This entry lists 13 films that contain aluminium together with their electron affinity and mean nearest-neighbour distance, which I obtained from PBEsol calculations in VASP 6.6.1.

```
crystal              crystal structure                    film  electron affinity (eV)  mean nearest-neighbour distance (Å)
AlIn2SbAs2(11-20)                 P3m1                   8.7 Å                   3.991                                2.572
AlGa2SbP2(11-20)                     –  8 Å, Sb at the surface                   4.199                                2.388
AlIn4Sb5(100)                     Imm2                   6.9 Å                   4.558                                2.765
ScAlN2(10-10)                     R-3m                   4.4 Å                   3.346                                1.932
Al2AsP(010)                     Pmc2_1                  20.4 Å                   4.071                                2.386
Al2PN(11-20)                       R3m                   3.4 Å                   3.264                                1.927
AlP(10-10)                    wurtzite                  10.0 Å                   3.982                                2.323
Al3P2N(11-20)                     P3m1                   7.2 Å                   4.043                                2.090
ScAl3O6(0001)                        –  9 Å, Sc at the surface                   1.028                                1.846
Al2Ga4BiSbP4(11-20)                  –  8 Å, Bi at the surface                   4.024                                2.392
AlBN2(11-20)                         –  9 Å, Al at the surface                   2.460                                1.594
YAlN2(11-20)                      P3m1                   3.5 Å                   1.956                                1.890
InAlSb2(11-20)                    P3m1                   6.7 Å                   4.517                                2.702
```

- On the whole, the electron affinity is larger where the mean nearest-neighbour distance is larger.
- An exception I find is AlIn2SbAs2(11-20), whose mean nearest-neighbour distance (2.572 Å) is larger than that of Al2AsP(010) (2.386 Å) while its electron affinity (3.991 eV) is smaller than that of Al2AsP(010) (4.071 eV).
- For the 5 entries that contain antimony, the mean electron affinity comes to 4.258 eV, compared with 3.019 eV for all others.